Results for crystals of space group R3: elastic constant C13 and bulk modulus

Using MACE 0.3.16 at the MACE-MPA-0 level, the elastic constant C13 and bulk modulus were computed for 12 crystals of space group R3, and the table below reports them.

```
crystal,C13 (GPa),bulk modulus (GPa)
Pt3PO4F3,21,27
ScGa5N6,74,149
Ir4Si3Ge,203,272
Fe4Si3Ge,91,172
MgZn5S6,40,66
InFeBi2O6,48,95
Hf2FeCuO6,93,149
LaAl3O6,91,188
TiAl2BiO6,73,148
Li2TaSbO6,83,123
MgCdGeSnO6,104,169
GaFe3O6,98,154
```

- The two properties tend to move together: where the bulk modulus is higher, the elastic constant C13 is usually higher too.
- Not every pair fits the tendency. The bulk modulus of LaAl3O6 (188 GPa) is higher than that of GaFe3O6 (154 GPa), but the elastic constant C13 of LaAl3O6, 91 GPa, is lower than the 98 GPa found for GaFe3O6.
- The highest bulk modulus in this set belongs to Ir4Si3Ge (272 GPa), and the lowest bulk modulus belongs to Pt3PO4F3 (27 GPa).